### Table of distance to the site's neighbours and density of states near the Fermi level for a set of point defects in crystals that contain tin

This report covers 11 point defects in crystals that contain tin. Their distance to the site's neighbours and density of states near the Fermi level were obtained from PBE+D3(BJ) calculations carried out in CP2K and are given in the following table.

```
crystal,crystal structure,defect,mean distance to neighbours (Å),DOS within 0.4 eV of the Fermi level (states/eV per atom)
SiGeSn,P3m1,"In-doped, cell of 24 atoms",2.708,0.1
SiGeSn2,Pmm2,12.5% Sb,2.780,0.1
Ge2Sn,P-3m1,"P-doped, cell of 24 atoms",2.507,0.1
Ge3Sn,P3m1,"Sb-doped, cell of 36 atoms",2.776,0.2
Si3Ge4Sn3C2,Pmm2,12.5% As,2.529,0.2
CdSn5O6,Pm,16.7% N,2.227,0.2
Si2Ge2Sn,R3m,25% Ga,2.482,0.2
SnP,P-3m1,"Pb-doped, cell of 36 atoms",2.768,0.2
SiSn9,R3m,11.1% Al,2.659,0.3
GeSn,zinc blende,25% Al,2.507,0.3
Au3Sn2Sb4,P-3m1,6.25% Ga,2.795,0.4
```

No clear relation between distance to the site's neighbours and density of states near the Fermi level is apparent in this table.